Listed are 11 crystals of three elements together with their Poisson's ratio and Debye temperature. The values were calculated in MACE with MACE-MPA-0.

```
crystal,structure,Poisson's ratio,elastic Debye temperature (K)
HfTaN,P4/nmm,0.3559,287.1
CoCu2Mo,P4mm,0.3517,332.8
BaTiSe3,cubic perovskite,0.3174,222.6
In2AsP,P3m1,0.3140,245.5
CoNi5Pt2,Immm,0.3084,400.3
Mn3Ni3Sn2,Pm,0.3076,322.4
Fe2Ni2N,P4/mmm,0.2901,511.2
Ta2SiC,P4/mmm,0.2841,411.0
TiNbP2,Imm2,0.2625,568.5
TiAl2Cu,P4/mmm,0.2456,550.7
NbCr2Si6,C222,0.2211,735.3
```

The Poisson's ratio ranges from 0.2211 for NbCr2Si6 to 0.3559 for HfTaN. For most pairs of crystals in the table, the one with the higher Debye temperature has the lower Poisson's ratio. An exception is HfTaN compared with BaTiSe3: its Debye temperature is higher, 287.1 K against 222.6 K, yet its Poisson's ratio, 0.3559, is higher than the 0.3174 of BaTiSe3.